Calculated band gaps of crystals of space group P2_1/m that contain oxygen

We calculated the band gaps of 9 crystals of space group P2_1/m that contain oxygen with r2SCAN+rVV10, using VASP, and list them in the following table. Lattice parameters and atomic positions were fixed at the values from a PBE+D3(BJ) relaxation. Mean atomic masses follow directly from the formulas and are not calculation results.

| crystal | band gap (eV) | mean atomic mass (u) |
|---|---|---|
| In4O3 | 0.000 | 72 |
| ZnSnO2 | 1.044 | 54 |
| MgSn2O3 | 1.628 | 52 |
| CdBiClO2 | 3.373 | 78 |
| V2O5 | 1.720 | 26 |
| TaVO5 | 2.064 | 45 |
| CdSnO2 | 0.610 | 66 |
| Al4O3 | 0.000 | 22 |
| MgSnO2 | 1.940 | 44 |

Knowing the band gap of a crystal here says little about its mean atomic mass.